## Computed lattice parameter a and formation energy for crystals of space group F-43m that contain rhenium

I calculated the lattice parameter a and formation energy of 6 crystals of space group F-43m that contain rhenium with PBE in CP2K and list the results in the table below. Unlike the other columns, the mean atomic mass requires no calculation and is derived from the formula alone.

```
crystal   a (Å)  formation energy (eV/atom)  mean atomic mass (u)
HfTaZnRe  6.488                       -0.18                   153
ScTaZnRe  6.459                       -0.15                   119
VAlRe2    6.116                       -0.13                   113
LuAlNiRe  6.344                       -0.02                   112
YTaZnRe   6.658                        0.09                   130
MgTaZnRe  6.390                        0.19                   114
```

Of all entries, YTaZnRe has the largest lattice parameter a (6.658 Å) and VAlRe2 the smallest (6.116 Å). As a rule, though not without exceptions, the crystals with a larger lattice parameter a are also those whose mean atomic mass is higher. An exception is found for LuAlNiRe and VAlRe2: the lattice parameter a of LuAlNiRe is larger (6.344 Å against 6.116 Å), yet its mean atomic mass is lower (112 u against 113 u).